The table lists the shear modulus and volume per atom of 12 crystals that contain bromine, calculated with PBEsol in the unnamed plane-wave code.

```
crystal	shear modulus (GPa)	volume per atom (Å³)
Li4AgBr2Cl3 (Immm)	17	18.7
YCd2BiBr2O4 (Pm)	15	21.0
Ca5Br8Cl2 (P4/n)	16	26.5
AgBr (zinc blende)	4	28.9
Cs3Rb3IBr2Cl3 (Cmm2)	9	35.0
RbAuIBr2 (P-1)	5	34.7
CuBr (zinc blende)	13	21.8
RbAuI2Br (P-1)	4	37.0
LaScBr4Cl2 (Pm)	9	29.1
Cs12Br5Cl3O2 (R32)	7	39.9
BaBr2 (P-62m)	13	32.5
YCdBrO2 (P2_1/m)	17	20.9
```

- Cs12Br5Cl3O2 has the largest volume per atom in the table, and Li4AgBr2Cl3 has the smallest volume per atom.
- Where the volume per atom is larger, the shear modulus is usually lower.
- The trend does not hold for Cs3Rb3IBr2Cl3 and AgBr. Although the volume per atom of Cs3Rb3IBr2Cl3 is larger (35.0 Å³ compared with 28.9 Å³), its shear modulus is higher, at 9 GPa against 4 GPa.
- For the 3 crystals that contain rubidium, the mean volume per atom is 35.6 Å³. The remaining crystals average 26.6 Å³.